### Computed transverse speed of sound and band gap for crystals that contain arsenic

The table reports transverse speed of sound and band gap for 15 crystals that contain arsenic. These values were not measured but calculated, with LDA in CP2K.

| crystal | transverse speed of sound (km/s) | band gap (eV) |
|---|---|---|
| GaIn3BiAs3 (Amm2) | 1.9 | 0.0 |
| In6As5P (P3m1) | 2.2 | 0.0 |
| Ga4SbAsP2 (I-4) | 3.1 | 0.7 |
| Al4AsP3 (Amm2) | 4.1 | 1.3 |
| Al3AsPN (P3m1) | 3.7 | 0.0 |
| AlInSbAs (P3m1) | 2.4 | 0.0 |
| B3SbAs2 (I-4m2) | 4.5 | 0.9 |
| Al4SbAs3 (Cm) | 3.2 | 1.1 |
| GaIn2AsP2 (P3m1) | 2.7 | 0.3 |
| Ga3InSb3As (Cm) | 2.4 | 0.0 |
| In3BAs2P2 (Pmm2) | 2.4 | 0.0 |
| Cd2As3P (C2) | 2.1 | 0.4 |
| Al4As3P (P3m1) | 3.5 | 1.6 |
| GaIn2AsP2 (I-4m2) | 2.7 | 0.3 |
| Al2In2As3P (Amm2) | 2.8 | 0.9 |

The highest transverse speed of sound in the table is found for B3SbAs2 (4.5 km/s), and the lowest transverse speed of sound for GaIn3BiAs3 (1.9 km/s). A broad positive relation between band gap and transverse speed of sound is seen: the crystals with a larger band gap mostly show a higher transverse speed of sound. An exception to this tendency is provided by Cd2As3P and Al3AsPN: Cd2As3P has the larger band gap of the two (0.4 eV against 0.0 eV), yet its transverse speed of sound (2.1 km/s) is lower than that of Al3AsPN (3.7 km/s). Averaged over the 8 crystals that contain indium, the transverse speed of sound is 2.4 km/s. For the other crystals, the average is 3.5 km/s. It should be kept in mind that such calculations do not establish whether each of these crystals can be synthesized. Some are known only as computed structures.